Calculated values of density and formation energy for 8 crystals of space group Cm that contain arsenic are collected in the table. All calculations used PET-OMat-S and were run in UPET 0.3.1.

\begin{tabular}{lrr}
\hline
crystal & density (g/cm³) & formation energy (eV/atom) \\
\hline
HfMoAs4 & 8.59 & -0.4352 \\
AlGa3Bi2As2 & 5.88 & -0.1154 \\
AlGa5As6 & 4.80 & -0.3560 \\
AlGa3As2P2 & 4.18 & -0.4112 \\
Al3In3Sb4As2 & 4.76 & -0.1485 \\
In5As2P3 & 4.90 & -0.2285 \\
Ag2As2Te3S3 & 4.62 & 0.0266 \\
GaIn3Sb2As2 & 5.34 & -0.1754 \\
\hline
\end{tabular}

Among these crystals, the density is highest for HfMoAs4 (8.59 g/cm³) and lowest for AlGa3As2P2 (4.18 g/cm³). Ranked by density, the crystals show no orderly sequence in formation energy. The density is 4.80 g/cm³ for AlGa5As6 and 4.76 g/cm³ for Al3In3Sb4As2, nearly equal, whereas the formation energy is clearly different at -0.3560 eV/atom and -0.1485 eV/atom respectively.